We used VASP with LDA to calculate the Fermi velocity, density and lattice parameter a of 10 crystals of the NiAs type. The table shows what came out. The mean atomic mass in the table is not a calculated result, since it follows directly from the formula.

```
crystal  mean Fermi velocity (×10⁵ m/s)  density (g/cm³)  mean atomic mass (u)  a (Å)
AlI                               5.988            4.150                  76.9  4.071
AlSn                             10.901            5.267                  72.8  4.401
TiAs                              3.024            6.086                  61.4  3.587
NbP                               3.567            6.647                  61.9  3.269
GeSb                              8.754            6.880                  97.2  3.924
PdSi                              7.257            7.378                  67.3  3.625
NbAs                              2.621            8.091                  83.9  3.382
CoAs                              5.008            8.581                  66.9  3.490
CoAg                              2.745           10.464                  83.4  2.644
MnBi                              3.171           10.763                 132.0  4.137
```

Crystals with a higher Fermi velocity mostly also have a larger lattice parameter a. This does not hold for PdSi and MnBi, though: the Fermi velocity of PdSi is higher (7.257 ×10⁵ m/s compared with 3.171 ×10⁵ m/s), yet its lattice parameter a is smaller than that of MnBi (3.625 Å compared with 4.137 Å).

Likewise, for NbP and TiAs the Fermi velocity is higher for NbP (3.567 ×10⁵ m/s against 3.024 ×10⁵ m/s), but the lattice parameter a does not go along with it: 3.269 Å for NbP is smaller than 3.587 Å for TiAs. The lattice parameter a ranges from 2.644 Å for CoAg up to 4.401 Å for AlSn.